For 6 crystals of space group Fm-3m I calculated the formation energy and band gap with PBE, using SIESTA. The results are in the table. The mean atomic mass needs no calculation beyond the formula itself.

```
crystal    formation energy (eV/atom)  mean atomic mass (u)  band gap (eV)
Nb3Au                           0.051                118.92           0.00
Hg7Mo                           0.010                187.51           0.00
Mg2ZrSnO6                      −1.997                 35.45           0.81
Ca2ZrSnO6                      −2.633                 38.61           3.47
Sr2HfFeO6                      −2.756                 50.56           0.00
Sr2ZrSnO6                      −2.774                 48.12           3.71
```

As a rule in this table, a larger band gap goes together with a lower mean atomic mass. Sr2ZrSnO6 and Mg2ZrSnO6 go against this. Sr2ZrSnO6 has the larger band gap of the two, 3.71 eV compared with 0.81 eV, but its mean atomic mass, 48.12 u, is higher than the 35.45 u of Mg2ZrSnO6. In the series Mg2ZrSnO6 0.81 eV, Ca2ZrSnO6 3.47 eV, Sr2ZrSnO6 3.71 eV, where one element is replaced by the next one down its group, the band gap increases each time.